# Calculated formation energy and density of states near the Fermi level of crystals of space group Cmmm that contain oxygen

The table below lists the formation energy and density of states near the Fermi level of 10 crystals of space group Cmmm that contain oxygen. All values were calculated with PBEsol in SIESTA.

| crystal | formation energy (eV/atom) | DOS within 0.2 eV of the Fermi level (states/eV per atom) |
|---|---|---|
| VFeO4 | -1.97 | 0.701 |
| TiWO4 | -2.67 | 0.581 |
| VCoO4 | -1.85 | 0.518 |
| LuWO4 | -2.72 | 0.470 |
| LaWO4 | -2.61 | 0.387 |
| RuSiO4 | -1.96 | 0.384 |
| ZrSi2O | -0.91 | 0.330 |
| ZrGe2O | -0.89 | 0.300 |
| TaAlSe2O2 | -1.56 | 0.195 |
| MgHg3O4 | -1.21 | 0.175 |

In most cases, a higher density of states near the Fermi level goes together with a lower formation energy. Comparing VFeO4 with LuWO4 shows an exception. The density of states near the Fermi level of VFeO4 is higher (0.701 states/eV per atom against 0.470 states/eV per atom), while its formation energy is higher (-1.97 eV/atom against -2.72 eV/atom).